The following table gives the net spin moment per atom and band gap for 16 crystals that contain gadolinium. The values are results of HSE06 calculations run in the unnamed plane-wave code. Prior to these calculations, the structures had been relaxed with PBEsol. The column for mean atomic mass requires no calculation, since it is determined by the chemical formula.

```json
[
  {"crystal": "Gd2BiN (P4/nmm)", "mean atomic mass (u)": 134, "net moment per atom (μB)": 3.50, "band gap (eV)": 0.00},
  {"crystal": "GdNiSb (half-Heusler)", "mean atomic mass (u)": 113, "net moment per atom (μB)": 2.33, "band gap (eV)": 0.34},
  {"crystal": "Gd4BiSbS4 (P4/mmm)", "mean atomic mass (u)": 109, "net moment per atom (μB)": 2.81, "band gap (eV)": 0.00},
  {"crystal": "Gd2I2NCl (P-4m2)", "mean atomic mass (u)": 103, "net moment per atom (μB)": 2.33, "band gap (eV)": 1.02},
  {"crystal": "Gd2SeO2 (P-3m1)", "mean atomic mass (u)": 85, "net moment per atom (μB)": 2.80, "band gap (eV)": 3.14},
  {"crystal": "Gd2O3 (P-3m1)", "mean atomic mass (u)": 72, "net moment per atom (μB)": 2.80, "band gap (eV)": 5.55},
  {"crystal": "La3Gd3Ga2O10 (Fmm2)", "mean atomic mass (u)": 66, "net moment per atom (μB)": 1.17, "band gap (eV)": 1.41},
  {"crystal": "Gd2CuO4 (I4/mmm)", "mean atomic mass (u)": 63, "net moment per atom (μB)": 2.00, "band gap (eV)": 0.00},
  {"crystal": "CeGdCuO4 (Cmcm)", "mean atomic mass (u)": 61, "net moment per atom (μB)": 1.08, "band gap (eV)": 0.00},
  {"crystal": "GdGaO3 (C2/m)", "mean atomic mass (u)": 55, "net moment per atom (μB)": 1.40, "band gap (eV)": 4.29},
  {"crystal": "GdYCuO4 (Cmcm)", "mean atomic mass (u)": 53, "net moment per atom (μB)": 1.00, "band gap (eV)": 0.00},
  {"crystal": "GdNbO4 (I4_1/a)", "mean atomic mass (u)": 52, "net moment per atom (μB)": 1.17, "band gap (eV)": 5.47},
  {"crystal": "Gd2Ti2O7 (Fd-3m)", "mean atomic mass (u)": 47, "net moment per atom (μB)": 1.27, "band gap (eV)": 4.45},
  {"crystal": "GdY3Ga4O12 (Pm)", "mean atomic mass (u)": 45, "net moment per atom (μB)": 0.35, "band gap (eV)": 5.77},
  {"crystal": "GdY3Sc4O12 (Pm)", "mean atomic mass (u)": 40, "net moment per atom (μB)": 0.35, "band gap (eV)": 6.32},
  {"crystal": "GdY3Al4O12 (Pm)", "mean atomic mass (u)": 36, "net moment per atom (μB)": 0.35, "band gap (eV)": 7.32}
]
```

Ordering the crystals by mean atomic mass shows that the net spin moment per atom mostly follows. Those with a higher mean atomic mass usually have a larger net spin moment per atom. Against this tendency, CeGdCuO4 has a higher mean atomic mass than Gd2Ti2O7 (61 u and 47 u) but a smaller net spin moment per atom (1.08 μB and 1.27 μB). A comparison of group means shows that the 4 crystals that contain yttrium average 0.51 μB in net spin moment per atom, and the others 2.06 μB.